## Table of degree of spin polarisation near the Fermi level, density of states near the Fermi level, maximum atomic spin moment and volume per atom for crystals that contain barium

The table lists the degree of spin polarisation near the Fermi level, density of states near the Fermi level, maximum atomic spin moment and volume per atom of 8 crystals that contain barium, calculated with PBEsol in VASP 6.6.1.

```
crystal    structure  degree of spin polarisation (%)  DOS within 0.2 eV of the Fermi level (states/eV per atom)  max. spin moment of an atom (μB)  volume per atom (Å³)
BaMnTeS         Pmm2                             33.0                                                      0.343                             4.083                28.038
BaMn2Bi2      I4/mmm                             46.4                                                      0.948                             3.674                27.161
BaFeSn2O6     P4/mmm                             99.6                                                      0.370                             3.595                13.325
BaMnSbF       P4/nmm                              3.0                                                      0.642                             3.419                22.973
Ba2CaFeO4       Pmmm                             22.6                                                      0.274                             2.912                16.774
BaYCrCuO5       P4mm                             79.0                                                      0.303                             2.473                12.392
BaCr2SnO6     P4/mmm                             96.5                                                      0.504                             1.954                11.334
Ba2VSiO6      P4/mmm                            100.0                                                      0.250                             0.967                11.384
```

The volume per atom generally follows the maximum atomic spin moment: a larger maximum atomic spin moment mostly comes with a larger volume per atom. Compare BaFeSn2O6 and BaMnSbF: the maximum atomic spin moment is 3.595 μB for BaFeSn2O6 and 3.419 μB for BaMnSbF, yet the volume per atom of BaFeSn2O6, 13.325 Å³, is smaller than that of BaMnSbF, 22.973 Å³. A mean volume per atom of 13.042 Å³ holds for the 5 crystals that contain oxygen, and a mean of 26.057 Å³ for all others. Of all entries, BaMnTeS has the largest volume per atom, 28.038 Å³, and BaCr2SnO6 the smallest, 11.334 Å³.